Computed values for crystals with the Heusler structure: density, lattice parameter a and Fermi velocity

Below, the density, lattice parameter a and Fermi velocity of 8 crystals with the Heusler structure are shown. These values were obtained from PBEsol calculations in GPAW 26.7.0.

| crystal | density (g/cm³) | a (Å) | mean Fermi velocity (×10⁵ m/s) |
|---|---|---|---|
| Lu2MgTa | 10.364 | 7.09 | 1.89 |
| InAg2Ge | 8.845 | 6.71 | 9.38 |
| ZrRh2Sn | 10.257 | 6.46 | 2.90 |
| LiIn2Rh | 8.481 | 6.43 | 9.04 |
| CdRh2Sn | 11.249 | 6.37 | 3.79 |
| MgZn2Ag | 6.942 | 6.31 | 12.65 |
| LiGaAg2 | 7.938 | 6.25 | 12.34 |
| CrFe2Si | 7.469 | 5.55 | 1.04 |

Of all entries, the lattice parameter a of Lu2MgTa is largest (7.09 Å). That of CrFe2Si is smallest (5.55 Å). Crystals with a higher density mostly have a larger lattice parameter a as well. This is a tendency, not a strict rule. Against this tendency, the lattice parameter a of CdRh2Sn (6.37 Å) is smaller than that of InAg2Ge (6.71 Å), although CdRh2Sn has a higher density (11.249 g/cm³ against 8.845 g/cm³).